For 9 crystals that contain calcium, c-axis thermal expansion coefficient at 300 K and bulk modulus were calculated with PET-OMAD-S in UPET 0.3.1 and are tabulated below.

| crystal | structure | c-axis thermal expansion coefficient at 300 K (×10⁻⁶/K) | bulk modulus (GPa) |
|---|---|---|---|
| CaGaSiH | P3m1 | 46 | 56 |
| CaCrO4 | I4_1/amd | 17 | 75 |
| CaSi2 | R-3m | 16 | 62 |
| NaCaP | P-62m | 16 | 43 |
| Ca2As | I4/mmm | 8 | 41 |
| CaZn5 | P6/mmm | 7 | 70 |
| CaCd2P2 | P-3m1 | 5 | 61 |
| CaPt5 | P6/mmm | 4 | 186 |
| Sr2CaBi2 | P-3m1 | -5 | 29 |

The c-axis thermal expansion coefficient at 300 K spans from -5 ×10⁻⁶/K for Sr2CaBi2 to 46 ×10⁻⁶/K for CaGaSiH. No clear link between the c-axis thermal expansion coefficient at 300 K and the bulk modulus appears here.